Table of maximum atomic spin moment and gap between filled and empty levels across point defects in crystals that contain magnesium

This memo covers 10 point defects in crystals that contain magnesium. Their maximum atomic spin moment and gap between filled and empty levels come from rSCAN calculations run in VASP 6.6.1 and are given in the table that follows. Structural relaxation was done separately, with r2SCAN, ahead of the calculations reported here.

| crystal | crystal structure | defect | max. spin moment of an atom (μB) | gap between filled and empty levels (eV) |
|---|---|---|---|---|
| MgGeO3 | R-3 | Mn-doped, cell of 40 atoms | 4.505 | 2.30 |
| MgCr2O4 | I4_1/amd | H interstitial, cell of 29 atoms | 3.477 | 0.46 |
| MgMoO4 | P2/c | 12.5% P | 0.759 | 0.17 |
| Mg2Zr3O8 | P6_3mc | Mg-on-Zr antisite, cell of 26 atoms | 0.673 | 1.17 |
| MgO2 | Pa-3 | Br-doped, cell of 48 atoms | 0.527 | 1.95 |
| MgSiN2 | I-42d | N interstitial, cell of 33 atoms | 0.463 | 1.31 |
| MgSe2 | Pa-3 | Br-doped, cell of 24 atoms | 0.454 | 0.98 |
| MgZnO2 | Cm | Mg vacancy (site 1 of 3), cell of 35 atoms | 0.306 | 0.00 |
| Mg5ZnO6 | C2/m | Mg vacancy (site 3 of 3), cell of 23 atoms | 0.253 | 0.00 |
| MgTe | wurtzite | Mg vacancy, cell of 35 atoms | 0.222 | 0.00 |

The largest maximum atomic spin moment in the table belongs to Mn-doped MgGeO3, and the smallest maximum atomic spin moment belongs to the Mg vacancy in MgTe. Sorting by gap between filled and empty levels and by maximum atomic spin moment gives broadly similar orders, since crystals with a larger gap between filled and empty levels tend to have a larger maximum atomic spin moment. Br-doped MgO2 and the H interstitial in MgCr2O4 go against this tendency. The gap between filled and empty levels of Br-doped MgO2 (1.95 eV) is larger than that of the H interstitial in MgCr2O4 (0.46 eV), yet its maximum atomic spin moment (0.527 μB) is smaller than the maximum atomic spin moment of the H interstitial in MgCr2O4 (3.477 μB). The N interstitial in MgSiN2 and MgMoO4 with 12.5% P form a further exception. The N interstitial in MgSiN2 has 1.31 eV for its gap between filled and empty levels and MgMoO4 with 12.5% P has 0.17 eV, so the gap between filled and empty levels of the N interstitial in MgSiN2 is larger. Even so, the N interstitial in MgSiN2 has a maximum atomic spin moment of 0.463 μB, which is smaller than the 0.759 μB of MgMoO4 with 12.5% P.